The table lists the band gap and mean nearest-neighbour distance of 13 crystals that contain magnesium, calculated with PBEsol in the unnamed code.

| crystal | structure | band gap (eV) | mean nearest-neighbour distance (Å) |
|---|---|---|---|
| LiMg14Sn | Amm2 | 0.0 | 3.122 |
| MgNi3C | Pm-3m | 0.0 | 2.042 |
| Mg2FeNi4RhC2 | I4/mmm | 0.0 | 2.045 |
| BaMgSi | P4/nmm | 0.0 | 3.003 |
| MgCd2Te3 | Imm2 | 1.2 | 2.794 |
| MgZn4O5 | I4/mmm | 1.2 | 2.121 |
| Mg3TeSeS | P3m1 | 1.3 | 2.561 |
| Mg6TeSe5 | C2/m | 1.4 | 2.699 |
| MgSnO3 | R32 | 2.3 | 2.045 |
| MgHfAl2O6 | P-3m1 | 2.3 | 1.896 |
| Mg2ZnSe2S | Cmc2_1 | 2.4 | 2.408 |
| Mg5Zn3O8 | R3m | 2.4 | 2.111 |
| Mg3SeS2 | Cmcm | 3.0 | 2.598 |

Across the table, the mean nearest-neighbour distance and the band gap vary without a clear connection. At 3.122 Å, the mean nearest-neighbour distance of LiMg14Sn is the largest in the set. MgHfAl2O6 has the smallest, 1.896 Å.

Whether all of these crystals can be made lies outside what these calculations show, and some of them exist only on paper.